# Density, mean nearest-neighbour distance and formation energy across crystals of two elements

7 crystals of two elements listed. Their density, mean nearest-neighbour distance and formation energy were calculated with GAM, run in VASP. The mean atomic mass column comes from the formula, not from the calculations.

| crystal | structure | density (g/cm³) | mean nearest-neighbour distance (Å) | formation energy (eV/atom) | mean atomic mass (u) |
|---|---|---|---|---|---|
| Pt2W | I4/mmm | 20.3 | 2.7412 | -0.040 | 191.33 |
| TaPt | CsCl type | 18.3 | 2.8085 | -0.160 | 188.01 |
| VPt | CsCl type | 13.1 | 2.7254 | -0.188 | 123.01 |
| TiPt | CsCl type | 12.5 | 2.7567 | -0.589 | 121.47 |
| PbO2 | Pa-3 | 9.6 | 2.2409 | -0.628 | 79.73 |
| RuSe2 | rutile | 6.7 | 2.4842 | 0.158 | 86.34 |
| RuS2 | rutile | 5.2 | 2.3350 | 0.065 | 55.06 |

The mean nearest-neighbour distance of TaPt is the largest here, 2.8085 Å. That of PbO2 is the smallest, 2.2409 Å. Sorting by mean nearest-neighbour distance roughly sorts by mean atomic mass too. A larger mean nearest-neighbour distance mostly goes with a higher mean atomic mass. Compare TaPt and Pt2W. TaPt has the larger mean nearest-neighbour distance, 2.8085 Å against 2.7412 Å. But its mean atomic mass is lower, 188.01 u against 191.33 u. Close in mean nearest-neighbour distance, not in mean atomic mass. Pt2W: 2.7412 Å and 191.33 u. VPt: 2.7254 Å and 123.01 u.